For 17 crystals of three elements we calculated the basal-plane product of resistivity and mean free path and c-axis Drude plasma energy with PBE in GPAW 26.7.0, and the table collects those values. Keep in mind that the mean atomic mass comes from the formula, not from the calculations.

```
crystal	mean atomic mass (u)	basal-plane product of resistivity and mean free path (×10⁻¹⁶ Ω m²)	c-axis Drude plasma energy (eV)
CrMoC (P3m1)	53.3	8.5	6.05
ZrWC (P3m1)	95.7	42.6	1.56
TiMoN (R3m)	52.6	11.6	4.05
NbSiC2 (P3m1)	36.3	12.4	4.37
TiMoC (P3m1)	51.9	21.2	2.21
MoSi2C3 (P3m1)	31.4	21.3	1.26
ZrTiC (R3m)	50.4	12.5	2.79
TaVC2 (P-6m2)	64.0	11.3	6.54
WMo2C3 (R32)	68.6	18.1	2.64
TaNbC2 (P4/mmm)	74.5	7.3	7.72
AlCuMo2 (P4/mmm)	70.6	8.4	4.62
TiTaGe2 (P4/mmm)	93.5	7.2	5.27
HfNbGe2 (R-3m)	104.2	14.3	3.49
AlCuPt (P3m1)	95.2	8.7	7.45
MoSiC2 (P-4m2)	37.0	7.6	4.77
TaMoSi2 (R-3m)	83.3	8.2	5.01
TiAl2Ag (P-6m2)	52.4	13.0	2.12
```

Now compare basal-plane product of resistivity and mean free path with c-axis Drude plasma energy: crystals with a larger basal-plane product of resistivity and mean free path mostly have a lower c-axis Drude plasma energy. Not every crystal fits, though. TaVC2 has a basal-plane product of resistivity and mean free path of 11.3 ×10⁻¹⁶ Ω m² against 7.6 ×10⁻¹⁶ Ω m² for MoSiC2, but its c-axis Drude plasma energy, at 6.54 eV, is higher than the 4.77 eV of MoSiC2. Another case of the same kind is AlCuPt next to TiTaGe2. Here AlCuPt sits at 8.7 ×10⁻¹⁶ Ω m² in basal-plane product of resistivity and mean free path and TiTaGe2 at 7.2 ×10⁻¹⁶ Ω m², so AlCuPt is the one whose basal-plane product of resistivity and mean free path is larger. Even so, AlCuPt has a c-axis Drude plasma energy of 7.45 eV, which is higher than the 5.27 eV of TiTaGe2.